For 8 crystals of space group P-4m2, the minimum direct gaps were calculated with SCAN, using GPAW 26.7.0, and are collected in the table that follows. The geometries were not optimized anew: they had been relaxed beforehand with PBEsol. The mean atomic mass in the table is not a result of the calculations. It follows directly from the chemical formula.

```
crystal  mean atomic mass (u)  minimum direct gap (eV)
Hf3GeO8                  61.3                     1.54
ZrHfO4                   55.6                     4.97
GeSiC2                   31.2                     2.14
Cd2TeSe                 107.8                     0.82
Zr3HfO8                  48.3                     4.78
TaAlO4                   45.3                     3.47
ZrHf3O8                  62.9                     4.98
YNbO4                    41.0                     2.63
```

No clear tendency links the minimum direct gap with the mean atomic mass in this set of crystals. Among these crystals, ZrHf3O8 has the largest minimum direct gap and Cd2TeSe the smallest.